Computed mean nearest-neighbour distance, density of states near the Fermi level and density, crystals that contain strontium

The table lists the mean nearest-neighbour distance, density of states near the Fermi level and density of 6 crystals that contain strontium, calculated with WC in GPAW. Unlike the other columns, the mean atomic mass comes from the formula, not from the calculations.

| crystal | mean nearest-neighbour distance (Å) | DOS within 0.2 eV of the Fermi level (states/eV per atom) | mean atomic mass (u) | density (g/cm³) |
|---|---|---|---|---|
| SrMgSi (P4/nmm) | 2.96 | 0.1 | 46.7 | 3.07 |
| SrCu2Ge2 (I4/mmm) | 2.62 | 0.3 | 72.0 | 6.58 |
| SrNi2Ge2 (I4/mmm) | 2.53 | 0.6 | 70.1 | 6.67 |
| SrRuO3 (cubic perovskite) | 2.12 | 0.6 | 47.3 | 6.58 |
| SrPtAs (P6_3/mmc) | 2.74 | 0.6 | 119.2 | 8.47 |
| SrIr2 (cubic Laves) | 2.86 | 1.0 | 157.4 | 13.95 |

Of these, SrIr2 has the highest density of states near the Fermi level (1.0 states/eV per atom) and SrMgSi the lowest density of states near the Fermi level (0.1 states/eV per atom). Where the density is higher, the density of states near the Fermi level tends to be higher as well.